Computed elastic constant C11 and elastic constant C13 for crystals that contain hafnium

Listed below are 12 crystals that contain hafnium together with their elastic constant C11 and elastic constant C13, as calculated with PET-OMAD-S using UPET 0.3.1.

<table>
<tr><th>crystal</th><th>structure</th><th>C11 (GPa)</th><th>C13 (GPa)</th></tr>
<tr><td>MgHfP2</td><td>R-3m</td><td>162.67</td><td>64</td></tr>
<tr><td>Hf2SiC</td><td>P4/mmm</td><td>278.49</td><td>64</td></tr>
<tr><td>HfGaHg</td><td>P-6m2</td><td>162.84</td><td>84</td></tr>
<tr><td>HfTiN2</td><td>P-6m2</td><td>466.78</td><td>106</td></tr>
<tr><td>HfTi2Ta2Si5</td><td>R3m</td><td>199.83</td><td>120</td></tr>
<tr><td>Hf2Ti2C3N</td><td>R3m</td><td>466.68</td><td>132</td></tr>
<tr><td>HfTaC2</td><td>R3m</td><td>278.89</td><td>140</td></tr>
<tr><td>Zr2HfNbN4</td><td>P-6m2</td><td>446.35</td><td>147</td></tr>
<tr><td>HfRuWC</td><td>P-6m2</td><td>408.66</td><td>170</td></tr>
<tr><td>HfTaV2N4</td><td>P3m1</td><td>516.11</td><td>175</td></tr>
<tr><td>HfTiWC3</td><td>P3m1</td><td>505.26</td><td>178</td></tr>
<tr><td>HfTa3B8</td><td>P6/mmm</td><td>547.27</td><td>183</td></tr>
</table>

Of all entries, HfTa3B8 shows the highest elastic constant C11 and MgHfP2 the lowest, with values of 547.27 GPa and 162.67 GPa. A crystal with a higher elastic constant C11 usually also has a higher elastic constant C13, with some exceptions.

The trend does not hold for HfTiN2 and HfTaC2. Although the elastic constant C11 of HfTiN2 is higher, at 466.78 GPa compared with 278.89 GPa, its elastic constant C13 is lower: 106 GPa against 140 GPa. Hf2SiC and HfTaC2 have nearly the same elastic constant C11, 278.49 GPa and 278.89 GPa, but clearly different values of elastic constant C13, 64 GPa and 140 GPa.